Crystals that contain antimony: effective electron mass and volume per atom

We calculated the effective electron mass and volume per atom of 7 crystals that contain antimony. The method was PBE+D3(BJ), and the program was the unnamed code. The mean atomic mass in the table comes from the formula alone. No calculation was needed for it.

<table>
<tr><th>crystal</th><th>structure</th><th>electron mass (mₑ)</th><th>volume per atom (Å³)</th><th>mean atomic mass (u)</th></tr>
<tr><td>SbI3Cl5F3</td><td>P1</td><td>1.728</td><td>30.33</td><td>61.39</td></tr>
<tr><td>ScSbTeSe2</td><td>R3m</td><td>0.544</td><td>26.22</td><td>90.45</td></tr>
<tr><td>BiSbN2F2</td><td>C2/c</td><td>0.897</td><td>14.94</td><td>66.12</td></tr>
<tr><td>Sb2TeSeS</td><td>R3m</td><td>0.162</td><td>26.99</td><td>96.43</td></tr>
<tr><td>TaSbBr8</td><td>P2/m</td><td>0.514</td><td>31.40</td><td>94.19</td></tr>
<tr><td>MgSbSe3</td><td>R-3</td><td>0.500</td><td>25.79</td><td>76.60</td></tr>
<tr><td>TaSbF8</td><td>P2/m</td><td>1.124</td><td>15.53</td><td>45.47</td></tr>
</table>

Crystals with a larger effective electron mass tend to have a lower mean atomic mass. The trend is not strict. An example against the trend is SbI3Cl5F3. Its effective electron mass of 1.728 mₑ exceeds the 1.124 mₑ of TaSbF8. Its mean atomic mass of 61.39 u is nonetheless higher than that of TaSbF8, which is 45.47 u. 3 crystals in the table contain fluorine. Their mean effective electron mass is 1.250 mₑ. The remaining crystals average 0.430 mₑ.